### Young's modulus and elastic constant C44 of crystals that contain cadmium

Values of Young's modulus and elastic constant C44 are given for 17 crystals that contain cadmium. All were obtained from PET-OMat-S calculations performed with UPET.

| crystal | Young's modulus (GPa) | C44 (GPa) |
|---|---|---|
| Mg2Cd2HgTe5 (P3m1) | 33.4 | 10.83 |
| Cd4Te2SeS (R3m) | 38.7 | 12.42 |
| CdSe (wurtzite) | 42.5 | 14.03 |
| Zn2CdHgO4 (P3m1) | 69.5 | 19.36 |
| Cd4Te2SeS (P4/mmm) | 65.8 | 21.34 |
| CdPbSe2 (R-3m) | 57.2 | 23.85 |
| BaCd2P2 (P-3m1) | 74.8 | 27.70 |
| CrCdF4 (I4/mcm) | 84.5 | 29.60 |
| CdPbP2 (I-42d) | 55.2 | 29.67 |
| MgZn3Cd2O6 (P3m1) | 91.5 | 29.78 |
| MgZnCd2S4 (I-4) | 57.4 | 30.09 |
| Cd3CoNi3Ag (P4mm) | 69.6 | 44.94 |
| LiCdCu6 (P4/mmm) | 76.4 | 54.97 |
| Mg3CdO4 (P-4m2) | 105.0 | 56.31 |
| CrCd2O4 (I4/mmm) | 127.8 | 58.83 |
| CdIr3N (Pm-3m) | 177.0 | 61.60 |
| CdNi4HgO8 (I-4m2) | 106.1 | 65.43 |

CdIr3N has the highest Young's modulus in the table, 177.0 GPa. The lowest value, 33.4 GPa, belongs to Mg2Cd2HgTe5. Where the Young's modulus is higher, the elastic constant C44 is mostly higher too. Zn2CdHgO4 departs from this tendency: its Young's modulus is higher than that of CdPbP2 (69.5 GPa against 55.2 GPa), yet its elastic constant C44 is lower (19.36 GPa against 29.67 GPa). The 3 crystals in the table that contain tellurium differ in mean Young's modulus from the others: 46.0 GPa compared with 85.3 GPa. Such results leave open whether every crystal listed can be synthesized. Several are hypothetical structures.